This table holds calculated values for 18 films with (100) faces. It gives their work function, density of states near the Fermi level, mean nearest-neighbour distance and surface energy. PBEsol in VASP 6.6.1 was used.

```json
[
  {"crystal": "Ta5Nb(100)", "crystal structure": "P2/m", "film": "5.7 Å", "work function (eV)": 3.8, "DOS within 0.2 eV of the Fermi level (states/eV per atom)": 1.1, "mean nearest-neighbour distance (Å)": 2.6627, "surface energy (J/m²)": 2.9},
  {"crystal": "Fe2TeSe(100)", "crystal structure": "Pmmn", "film": "3.9 Å", "work function (eV)": 4.5, "DOS within 0.2 eV of the Fermi level (states/eV per atom)": 1.1, "mean nearest-neighbour distance (Å)": 2.3805, "surface energy (J/m²)": 0.3},
  {"crystal": "Fe2Ni3(100)", "crystal structure": "C2/m", "film": "10.7 Å", "work function (eV)": 4.4, "DOS within 0.2 eV of the Fermi level (states/eV per atom)": 1.0, "mean nearest-neighbour distance (Å)": 2.4073, "surface energy (J/m²)": 2.7},
  {"crystal": "Ti2Ag2SiGe(100)", "crystal structure": "Pmn2_1", "film": "7.6 Å", "work function (eV)": 4.3, "DOS within 0.2 eV of the Fermi level (states/eV per atom)": 0.9, "mean nearest-neighbour distance (Å)": 2.5365, "surface energy (J/m²)": 1.8},
  {"crystal": "CuPt(100)", "crystal structure": "C2/m", "film": "14.6 Å", "work function (eV)": 4.9, "DOS within 0.2 eV of the Fermi level (states/eV per atom)": 0.8, "mean nearest-neighbour distance (Å)": 2.5635, "surface energy (J/m²)": 2.2},
  {"crystal": "Ta2Se(100)", "crystal structure": "P4/nmm", "film": "5.0 Å", "work function (eV)": 3.9, "DOS within 0.2 eV of the Fermi level (states/eV per atom)": 0.7, "mean nearest-neighbour distance (Å)": 2.5781, "surface energy (J/m²)": 2.0},
  {"crystal": "Ca2Pd2Ge(100)", "crystal structure": "Fdd2", "film": "9.9 Å", "work function (eV)": 3.5, "DOS within 0.2 eV of the Fermi level (states/eV per atom)": 0.7, "mean nearest-neighbour distance (Å)": 2.6523, "surface energy (J/m²)": 1.2},
  {"crystal": "Ru2AsP(100)", "crystal structure": "Pmn2_1", "film": "8.0 Å", "work function (eV)": 4.8, "DOS within 0.2 eV of the Fermi level (states/eV per atom)": 0.6, "mean nearest-neighbour distance (Å)": 2.3304, "surface energy (J/m²)": 1.6},
  {"crystal": "SrPd2Ge2(100)", "crystal structure": "I4/mmm", "film": "4.4 Å", "work function (eV)": 3.8, "DOS within 0.2 eV of the Fermi level (states/eV per atom)": 0.6, "mean nearest-neighbour distance (Å)": 2.5678, "surface energy (J/m²)": 1.0},
  {"crystal": "VCuTeO(100)", "crystal structure": "P4/nmm", "film": "7.2 Å", "work function (eV)": 4.5, "DOS within 0.2 eV of the Fermi level (states/eV per atom)": 0.6, "mean nearest-neighbour distance (Å)": 2.1694, "surface energy (J/m²)": 0.2},
  {"crystal": "RuAsN(100)", "crystal structure": "Pmn2_1", "film": "7.1 Å", "work function (eV)": 4.5, "DOS within 0.2 eV of the Fermi level (states/eV per atom)": 0.6, "mean nearest-neighbour distance (Å)": 1.9385, "surface energy (J/m²)": 1.7},
  {"crystal": "Al3Sn(100)", "crystal structure": "I4/mmm", "film": "8.5 Å", "work function (eV)": 4.3, "DOS within 0.2 eV of the Fermi level (states/eV per atom)": 0.5, "mean nearest-neighbour distance (Å)": 2.8917, "surface energy (J/m²)": 0.7},
  {"crystal": "Si3GeC2(100)", "crystal structure": "Imm2", "film": "4.8 Å", "work function (eV)": 5.2, "DOS within 0.2 eV of the Fermi level (states/eV per atom)": 0.5, "mean nearest-neighbour distance (Å)": 1.9415, "surface energy (J/m²)": 1.8},
  {"crystal": "NiPtSiGe(100)", "crystal structure": "Pmn2_1", "film": "5.2 Å", "work function (eV)": 4.6, "DOS within 0.2 eV of the Fermi level (states/eV per atom)": 0.5, "mean nearest-neighbour distance (Å)": 2.3192, "surface energy (J/m²)": 1.6},
  {"crystal": "Al3NiPtRh(100)", "crystal structure": "Amm2", "film": "6.3 Å", "work function (eV)": 4.9, "DOS within 0.2 eV of the Fermi level (states/eV per atom)": 0.4, "mean nearest-neighbour distance (Å)": 2.5038, "surface energy (J/m²)": 1.6},
  {"crystal": "Ga2InSb2As(100)", "crystal structure": "I-4m2", "film": "11.0 Å", "work function (eV)": 4.5, "DOS within 0.2 eV of the Fermi level (states/eV per atom)": 0.4, "mean nearest-neighbour distance (Å)": 2.8093, "surface energy (J/m²)": 0.3},
  {"crystal": "Ni2SiGe(100)", "crystal structure": "P2_1", "film": "9.2 Å", "work function (eV)": 4.7, "DOS within 0.2 eV of the Fermi level (states/eV per atom)": 0.4, "mean nearest-neighbour distance (Å)": 2.3316, "surface energy (J/m²)": 0.8},
  {"crystal": "Na2LiTe3(100)", "crystal structure": "Cmcm", "film": "7.0 Å", "work function (eV)": 3.5, "DOS within 0.2 eV of the Fermi level (states/eV per atom)": 0.3, "mean nearest-neighbour distance (Å)": 2.9707, "surface energy (J/m²)": 0.3}
]
```

The largest value of the mean nearest-neighbour distance is 2.9707 Å, for Na2LiTe3(100). The smallest is 1.9385 Å, for RuAsN(100). The work function and the mean nearest-neighbour distance tend to move in opposite directions. A larger work function mostly goes with a smaller mean nearest-neighbour distance. Compare CuPt(100) and VCuTeO(100). CuPt(100) has a larger work function, 4.9 eV against 4.5 eV. Yet its mean nearest-neighbour distance is larger, 2.5635 Å against 2.1694 Å.